### Results for crystals that contain gallium: minimum optical phonon frequency and mean nearest-neighbour distance

Below are the minimum optical phonon frequency and mean nearest-neighbour distance of 10 crystals that contain gallium. None of these values is measured: each was calculated with MACE-MPA-0, using MACE 0.3.16.

| crystal | min. optical phonon at Γ (cm⁻¹) | mean nearest-neighbour distance (Å) |
|---|---|---|
| Al2GaInSb4 (Cm) | 43.28 | 2.6993 |
| AlGa2Sb3 (Imm2) | 59.43 | 2.6817 |
| La2AlGa3Ni2 (Amm2) | 62.51 | 2.6440 |
| GaInN2 (R3m) | 92.11 | 2.0132 |
| Y3GaN4 (R-3m) | 63.38 | 2.3611 |
| BaSrGa2As2 (Pm) | 59.08 | 2.8348 |
| Al2Ga2CoAu (R-3m) | 77.79 | 2.4248 |
| Ga2In5N7 (R3m) | 40.40 | 2.0851 |
| GaSbAs2 (R3m) | 15.56 | 2.5755 |
| Al2GaInO6 (P-6m2) | −207.65 | 1.9943 |

Knowing the minimum optical phonon frequency of a crystal in this table tells us little about its mean nearest-neighbour distance. Of the crystals in the table, GaInN2 has the highest minimum optical phonon frequency (92.11 cm⁻¹) and Al2GaInO6 the lowest minimum optical phonon frequency (−207.65 cm⁻¹). Look down the phonon frequencies in the table above. A negative number there stands for an imaginary frequency, and this tells us that the structure is unstable in this form. Whether all of these crystals can be made is not something this type of calculation can answer, and some exist only on paper.